### Table of gap between filled and empty levels and maximum atomic spin moment for point defects in crystals that contain aluminium

The table below lists the gap between filled and empty levels and maximum atomic spin moment of 14 point defects in crystals that contain aluminium, calculated with HSE06@PBE in GPAW. Prior to these calculations, the structures had been relaxed with PBEsol.

```
crystal	crystal structure	defect	gap between filled and empty levels (eV)	max. spin moment of an atom (μB)
Al2SiO5	Pnma	Sn-doped, cell of 32 atoms	1.4	0.22
Al3InO6	R3	16.7% N	1.7	0.27
YAl3N4	Cm	6.25% C	1.6	0.21
AlBN2	P-4m2	B vacancy, cell of 63 atoms	1.1	0.19
Al2GaN3	Cmc2_1	N vacancy (site 3 of 3), cell of 47 atoms	1.1	0.06
AlHO2	Pmn2_1	H interstitial, cell of 33 atoms	3.3	0.25
AlH6ClO4	C2/c	Se-doped, cell of 48 atoms	1.8	0.37
Al2O3	C2/m	16.7% N	2.4	0.28
GaAlN2	P-4m2	Al vacancy, cell of 31 atoms	1.2	0.17
LiAlS2	R3m	Al vacancy, cell of 27 atoms	1.5	0.26
Al4Bi2O9	Pbam	Al vacancy (4-fold site), cell of 29 atoms	0.7	0.40
AlGaO3	P2_1	16.7% N	2.7	0.29
AlF3	Cmcm	F vacancy (site 1 of 4), cell of 23 atoms	2.2	0.10
AlN	wurtzite	H interstitial, cell of 49 atoms	2.2	0.19
```

The gap between filled and empty levels and the maximum atomic spin moment do not appear to be related in any systematic way for these crystals.